Crystals of space group Cm: density, lattice parameter c and mean nearest-neighbour distance

The table lists density, lattice parameter c and mean nearest-neighbour distance for 8 crystals of space group Cm, calculated with SCAN in GPAW.

| crystal | density (g/cm³) | c (Å) | mean nearest-neighbour distance (Å) |
|---|---|---|---|
| Mg8TeSeS6 | 2.5 | 7.092 | 2.474 |
| Al2GaInP4 | 3.5 | 6.821 | 2.380 |
| Zr2Si2SO7 | 4.3 | 6.101 | 1.749 |
| Si5Ge4SnC2 | 4.4 | 7.460 | 2.131 |
| Zn8TeSeS6 | 4.6 | 6.716 | 2.348 |
| Si2Sn2SO7 | 4.7 | 6.149 | 1.733 |
| Al2GaInSb4 | 5.0 | 7.618 | 2.668 |
| LuGaO3 | 5.9 | 5.483 | 1.897 |

The lattice parameter c is mostly larger where the mean nearest-neighbour distance is larger. Al2GaInP4 and Si5Ge4SnC2 break the pattern. The mean nearest-neighbour distance of Al2GaInP4 is larger (2.380 Å against 2.131 Å), but its lattice parameter c is smaller (6.821 Å against 7.460 Å).

The 3 crystals that contain oxygen have a mean lattice parameter c of 5.911 Å. The others average 7.141 Å. Lattice parameter c ranges from 5.483 Å for LuGaO3 to 7.618 Å for Al2GaInSb4.